## Calculated minimum direct gap and effective electron mass of crystals of space group P4/mmm that contain oxygen

This table holds calculated values for 9 crystals of space group P4/mmm that contain oxygen. It gives their minimum direct gap and effective electron mass. PBE in VASP was used. A note on structures. These were relaxed with PBEsol before the calculations here. Do not count the mean atomic mass among the results. You can work it out from the formula.

| crystal | mean atomic mass (u) | minimum direct gap (eV) | electron mass (mₑ) |
|---|---|---|---|
| BaZrAl2O6 | 37.85 | 2.15 | 0.599 |
| BaSc2ZrO6 | 41.45 | 1.37 | 0.775 |
| CaZr2SnO6 | 43.72 | 2.72 | 0.711 |
| ZrAl2PbO6 | 44.84 | 2.67 | 0.709 |
| SrCaSn2O6 | 46.11 | 2.53 | 0.214 |
| BaZrGa2O6 | 46.40 | 2.25 | 0.629 |
| BaTiSO2 | 49.85 | 0.85 | 0.352 |
| Ba2AlSbO6 | 51.94 | 0.87 | 0.234 |
| HfSnPb2O6 | 80.76 | 2.52 | 0.285 |

In this table, knowing the mean atomic mass of a crystal tells you little about its minimum direct gap. The two are not clearly linked. For CaZr2SnO6 the minimum direct gap is 2.72 eV. No crystal in the table goes above that. For BaTiSO2 it is 0.85 eV, and none goes below.